Crystals of space group I-4: maximum zone-centre phonon frequency without LO shift, minimum optical phonon frequency and density

The maximum zone-centre phonon frequency without LO shift, minimum optical phonon frequency and density given here for 9 crystals of space group I-4 are calculated values (PBE, Quantum ESPRESSO).

| crystal | max. phonon at Γ, no LO shift (cm⁻¹) | min. optical phonon at Γ (cm⁻¹) | density (g/cm³) |
|---|---|---|---|
| SiGeO4 | 980 | 143.25 | 2.878 |
| BAsO4 | 916 | 200.71 | 3.434 |
| ZrHfTi2O8 | 753 | 130.55 | 6.245 |
| Mg2SiSnN4 | 751 | 224.34 | 4.179 |
| ScAl2InN4 | 659 | 184.46 | 4.389 |
| ZnGa2Se4 | 241 | 77.20 | 4.942 |
| Ga2CdTe4 | 204 | 49.28 | 5.405 |
| ZnIn2Se4 | 202 | 65.10 | 5.127 |
| In2CdTe4 | 165 | 45.11 | 5.466 |

For most pairs of crystals in the table, the one with the higher density has the lower minimum optical phonon frequency. One deviation concerns ZrHfTi2O8 and Ga2CdTe4: with 6.245 g/cm³ against 5.405 g/cm³, ZrHfTi2O8 has the higher density, yet its minimum optical phonon frequency, 130.55 cm⁻¹, is higher than the 49.28 cm⁻¹ of Ga2CdTe4. A further exception is Mg2SiSnN4: its density of 4.179 g/cm³ is higher than that of SiGeO4 (2.878 g/cm³), yet its minimum optical phonon frequency of 224.34 cm⁻¹ is higher than that of SiGeO4 (143.25 cm⁻¹).